## Crystals that contain potassium: minimum direct gap and effective electron mass

For this exercise I calculated the minimum direct gap and effective electron mass of 8 crystals that contain potassium with SCAN, running VASP, and collected the results in the table below. For the structures themselves I relied on a prior relaxation with r2SCAN. Only the mean atomic mass is not a calculated result here. The formula determines it.

```
crystal    structure  minimum direct gap (eV)  electron mass (mₑ)  mean atomic mass (u)
K2SeOF4         Cmcm                    5.585               2.511                  31.1
K2TeOF4         Cmcm                    5.377               1.591                  37.2
KLaHf2O6        Amm2                    4.268               0.625                  63.1
K3NaSe2O8      P-3m1                    4.509               0.561                  30.4
K4BeAsP          R3m                    1.404               0.303                  38.8
K4ZnAsP          R3m                    1.238               0.275                  46.8
K2TaSbO6      P4/mmm                    1.952               0.247                  47.7
K2SnAs2         Ibam                    1.379               0.182                  69.3
```

No crystal in the table has a minimum direct gap above that of K2SeOF4 (5.585 eV) or below that of K4ZnAsP (1.238 eV). On the whole, effective electron mass rises with minimum direct gap in this table, though not in every case. Among the exceptions I count K3NaSe2O8 and KLaHf2O6. Here the crystal with the larger minimum direct gap, K3NaSe2O8 (4.509 eV against 4.268 eV), has the smaller effective electron mass (0.561 mₑ against 0.625 mₑ).